For 14 point defects in crystals that contain tellurium we calculated the substitution energy and change in volume per atom with PBEsol, using the unnamed plane-wave code, and the results are collected in the following table.

```
crystal,crystal structure,defect,substitution energy (eV),change in volume (%)
Ag3BiTe4,C2/m,"S-doped, cell of 24 atoms",-0.01,-2.799
Sb3AsTe2Se3S,Cm,"Si-doped, cell of 30 atoms",0.76,-2.159
TaCu3Te4,P-43m,"P-doped, cell of 32 atoms",0.78,-1.437
GeSb2Te4,R-3m,"Si-doped, cell of 28 atoms",0.31,-1.424
HgTe,zinc blende,"Si-doped, cell of 54 atoms",1.58,-1.314
ZrTe,WC type,"P-doped, cell of 36 atoms",-0.45,-1.101
Ga2Te3,I4_1md,"Si-doped, cell of 30 atoms",1.35,-0.778
MgCd2Hg2Te5,I-4m2,"Sb-doped, cell of 30 atoms",0.99,-0.307
GaTe,rock salt,"Si-doped, cell of 54 atoms",0.81,-0.200
Mg2InAgTe4,I-42m,"Pb-doped, cell of 40 atoms",1.00,1.041
GeTe,R3m,"Pb-doped, cell of 54 atoms",-0.28,1.077
MgZnTe2,R3m,"Al-doped, cell of 32 atoms",1.04,1.329
InCuTe2,I-42d,"Zn-doped, cell of 32 atoms",0.15,1.680
GaInAg2Te4,I-4,"Sn-doped, cell of 40 atoms",0.86,1.766
```

Si-doped HgTe has the highest substitution energy here, 1.58 eV, while P-doped ZrTe has the lowest substitution energy, -0.45 eV. We see no clear link between the change in volume per atom and the substitution energy among these crystals.

The defects considered here are neutral, with energies given for atoms exchanged with the pure elements.